### Table of surface energy, density of states near the Fermi level and work function for films that contain hydrogen

Below are surface energy, density of states near the Fermi level and work function of 6 films that contain hydrogen. All values were calculated in VASP with r2SCAN.

<table>
<tr><th>crystal</th><th>crystal structure</th><th>film</th><th>surface energy (J/m²)</th><th>DOS within 0.2 eV of the Fermi level (states/eV per atom)</th><th>work function (eV)</th></tr>
<tr><td>NiH(110)</td><td>rock salt</td><td>3.9 Å</td><td>1.90</td><td>0.9</td><td>4.36</td></tr>
<tr><td>TiH2(110)</td><td>fluorite</td><td>10.8 Å</td><td>1.72</td><td>0.5</td><td>3.13</td></tr>
<tr><td>ScH2(110)</td><td>fluorite</td><td>5.0 Å</td><td>1.38</td><td>0.4</td><td>2.14</td></tr>
<tr><td>ThPd2H2(11-20)</td><td>P6/mmm</td><td>9.2 Å</td><td>1.15</td><td>0.4</td><td>3.85</td></tr>
<tr><td>ZrH(101)</td><td>P4_2/mmc</td><td>5.4 Å</td><td>1.65</td><td>1.0</td><td>3.91</td></tr>
<tr><td>AcH2(111)</td><td>fluorite</td><td>13.5 Å</td><td>0.63</td><td>0.3</td><td>2.23</td></tr>
</table>

On the whole, the surface energy is higher where the density of states near the Fermi level is higher. Compared with NiH(110), ZrH(101) has the higher density of states near the Fermi level (1.0 states/eV per atom against 0.9 states/eV per atom), yet its surface energy of 1.65 J/m² is lower than the 1.90 J/m² of NiH(110). Of all entries, ZrH(101) has the highest density of states near the Fermi level and AcH2(111) the lowest density of states near the Fermi level, at 1.0 states/eV per atom and 0.3 states/eV per atom.